The table below lists formation energy, shear modulus, longitudinal speed of sound and elastic constant C11 for 14 crystals of three elements, all calculated with PBE+D3 in CP2K.

```
crystal           formation energy (eV/atom)  shear modulus (GPa)  longitudinal speed of sound (km/s)  C11 (GPa)
GaBP2 (R3m)                           −0.203                   81                                7.60     207.02
Al2AsP (R3m)                          −0.575                   45                                6.70     144.67
Al3As2P (P3m1)                        −0.537                   43                                6.37     140.21
In2BP3 (I-4m2)                         0.016                   39                                5.42     135.33
Al3Sb2As (I-4m2)                      −0.258                   33                                5.02     107.63
LiSbS2 (R-3m)                         −0.757                   31                                4.76     102.31
Ca4BiAs (I4mm)                        −0.879                   28                                4.19      65.07
ZnIn2S4 (I-4)                         −0.792                   21                                4.04      56.20
LiAgH2 (R-3m)                         −0.110                   17                                3.53      64.51
Lu2BiAs (R-3m)                        −1.125                   43                                3.52     118.07
GaAgTe2 (I-42d)                       −0.269                   16                                3.41      61.55
ZnHg2Te3 (I-4m2)                      −0.306                   14                                2.96      66.54
CsRbH2 (R-3m)                         −0.183                    8                                2.54      19.16
CsRbBr2 (R-3m)                        −2.050                    6                                2.33      17.05
```

On the whole, crystals with a higher longitudinal speed of sound also have a higher shear modulus, though not every pair follows this. LiSbS2 and Lu2BiAs don't fit this. The longitudinal speed of sound of LiSbS2 is higher (4.76 km/s vs. 3.52 km/s), but its shear modulus of 31 GPa is lower than the 43 GPa of Lu2BiAs.